We calculate the minimum direct gap, ionisation energy and electron affinity of 14 films that contain iodine with PBEsol, using GPAW 26.7.0, and collect the results in the table below.

| crystal | crystal structure | film | minimum direct gap (eV) | ionisation energy (eV) | electron affinity (eV) |
|---|---|---|---|---|---|
| SrCaSbI(110) | P4/mmm | 6.6 Å | 0.808 | 3.93 | 3.123 |
| CuI(110) | zinc blende | 18.9 Å | 1.384 | 4.65 | 3.264 |
| Cs2KI3(001) | – | 10 Å, Cs at the surface | 3.786 | 4.79 | 1.008 |
| AlGaAg2As2I2(100) | C2 | 9.2 Å | 0.843 | 4.87 | 4.289 |
| Li3Cu2I5(001) | – | 15 Å, Cu at the surface | 1.696 | 4.99 | 4.430 |
| Na2Li3I5(110) | – | 10 Å, Na at the surface | 3.225 | 5.09 | 1.863 |
| Na4H2ICl(11-20) | – | 7 Å, I at the surface | 3.406 | 5.26 | 1.973 |
| Cd2PI(11-20) | R3m | 6.5 Å | 1.600 | 5.44 | 3.839 |
| Hg2AsI(11-20) | R3m | 6.8 Å | 1.625 | 5.51 | 3.889 |
| Rb2IBr(110) | P4/mmm | 14.2 Å | 4.019 | 5.75 | 1.734 |
| Zn2PI(11-20) | P3m1 | 4.0 Å | 3.121 | 5.88 | 3.054 |
| Li3Ag2I5(110) | – | 10 Å, Ag at the surface | 1.704 | 5.89 | 4.182 |
| Na3Li2I5(110) | – | 11 Å, Li at the surface | 3.168 | 5.93 | 2.758 |
| Sr2ICl3(010) | – | 13 Å, I at the surface | 3.837 | 6.67 | 2.852 |

The minimum direct gap mostly decreases as the electron affinity increases: a larger electron affinity usually comes with a smaller minimum direct gap. Li3Cu2I5(001) departs from this trend: its electron affinity is larger than that of SrCaSbI(110) (4.430 eV against 3.123 eV), yet its minimum direct gap is larger (1.696 eV against 0.808 eV).